# Crystals that contain titanium: elastic constant C12, elastic constant C13 and shear modulus

The table below lists the elastic constant C12, elastic constant C13 and shear modulus of 17 crystals that contain titanium, calculated with MACE-MPA-0 in MACE.

```
crystal	C12 (GPa)	C13 (GPa)	shear modulus (GPa)
TiTaNbC3 (I4mm)	235.4	146.32	208.32
ZrTiMo4N6 (P3m1)	206.4	216.21	156.94
TiTa2Ru3 (P-3m1)	194.2	173.35	26.56
TiTaNb2C3 (R3m)	173.0	149.60	43.79
TiTaNbCo9 (P4mm)	172.0	174.64	102.51
TiNbC2 (P-3m1)	170.4	176.39	115.91
HfTiCN (R-3m)	141.0	151.01	175.96
Hf2Ti2N3 (R3m)	133.7	130.02	104.58
Ti3Ir3Si2Ge (P-6)	132.0	169.29	89.98
Ti2Pt2SiGe (R3m)	131.6	124.22	57.37
TiAlCo6 (P4/mmm)	123.2	166.61	55.30
HfTi2C3 (P-3m1)	117.2	140.65	189.78
TiTaC (P-3m1)	117.0	97.26	71.36
Ti2RuMo (P4/mmm)	115.8	96.17	56.68
Ti2MnAl2FePt2 (P-4m2)	79.0	149.50	60.51
TiAlAg2 (P4/mmm)	75.1	102.70	31.05
TiAlRh (P3m1)	56.5	66.26	30.81
```

The elastic constant C12 ranges from 56.5 GPa for TiAlRh to 235.4 GPa for TiTaNbC3. As a rule, though not without exceptions, a higher elastic constant C13 is accompanied by a higher elastic constant C12. A counterexample is provided by TiNbC2 and TiTaNbC3. The former has the higher elastic constant C13, 176.39 GPa as opposed to 146.32 GPa, but the lower elastic constant C12, 170.4 GPa as opposed to 235.4 GPa. For the rest of the table the mean elastic constant C12 is 156.9 GPa, whereas for the 4 crystals that contain aluminium it is 83.5 GPa.